We report the median optical transition energy, reflectance at 589 nm, mean nearest-neighbour distance and onset of strong absorption of 9 crystals of four elements, calculated at the rev-vdW-DF2 level with VASP.

```
crystal           median optical transition energy (eV)  reflectance at 589 nm (%)  mean nearest-neighbour distance (Å)  onset of absorption above 10 per μm (eV)
Mg2ZnGe3O6 (Pm)                                    5.57                       25.1                                 1.94                                      2.01
Mg2ZnSn3O6 (Pm)                                    4.79                       27.5                                 2.05                                      2.07
Si2Sb2TeS5 (P1)                                    3.26                       44.4                                 2.32                                      1.69
Bi3SbTe4Se2 (Pm)                                   1.88                       70.2                                 3.04                                      1.05
Si2Sb2Te3S3 (P1)                                   2.74                       48.6                                 2.40                                      1.50
Sc3SbTe4Se2 (Pm)                                   2.67                       46.4                                 2.81                                      1.46
SbAs3Te4Se2 (Pm)                                   1.56                       75.6                                 2.84                                      0.79
SiSbTe2S (P1)                                      2.54                       50.3                                 2.45                                      1.38
Ga3SbTe4Se2 (Pm)                                   2.16                       49.7                                 2.65                                      0.90
```

Across the set, reflectance at 589 nm spans 25.1 % (Mg2ZnGe3O6) to 75.6 % (SbAs3Te4Se2). In general, median optical transition energy falls as reflectance at 589 nm rises in this set. An exception is Si2Sb2Te3S3, whose reflectance at 589 nm of 48.6 % exceeds that of Sc3SbTe4Se2 (46.4 %), yet whose median optical transition energy (2.74 eV) is higher than that of Sc3SbTe4Se2 (2.67 eV). The 4 crystals that contain selenium have a mean reflectance at 589 nm of 60.5 %, the others 39.2 %.